### Computed density, shear modulus, mean nearest-neighbour distance and transverse speed of sound of crystals that contain thorium

The table lists 11 crystals that contain thorium together with their density, shear modulus, mean nearest-neighbour distance and transverse speed of sound, calculated with PET-OMat-S in UPET 0.3.1.

| crystal | density (g/cm³) | shear modulus (GPa) | mean nearest-neighbour distance (Å) | transverse speed of sound (km/s) |
|---|---|---|---|---|
| ThAl4Co (Cmcm) | 6.1 | 61.7 | 2.581 | 3.2 |
| ThFe2H2 (P6/mmm) | 9.9 | 54.2 | 1.993 | 2.3 |
| ThGd2Fe9 (R3m) | 9.4 | 35.6 | 2.588 | 1.9 |
| ThPtSn (half-Heusler) | 11.5 | 42.4 | 2.951 | 1.9 |
| Th2BiN2 (I4/mmm) | 9.8 | 36.3 | 2.624 | 1.9 |
| ThInTe (P4/nmm) | 8.7 | 29.5 | 3.165 | 1.8 |
| ThAl (Cmcm) | 8.0 | 26.4 | 2.923 | 1.8 |
| ThCo2 (P6/mmm) | 10.8 | 30.6 | 2.533 | 1.7 |
| ThBiTe (P4/nmm) | 10.0 | 27.4 | 3.261 | 1.7 |
| ThCu2 (P6/mmm) | 10.3 | 25.3 | 2.706 | 1.6 |
| ThFe2 (cubic Laves) | 11.4 | 13.1 | 2.756 | 1.1 |

The transverse speed of sound ranges from 1.1 km/s for ThFe2 to 3.2 km/s for ThAl4Co. The transverse speed of sound and the shear modulus tend to rise together across the table. A counterexample is provided by ThAl and ThCo2. The transverse speed of sound is 1.8 km/s for ThAl and 1.7 km/s for ThCo2, so that of ThAl is higher. The shear modulus is 26.4 GPa for ThAl and 30.6 GPa for ThCo2, so that of ThAl is lower.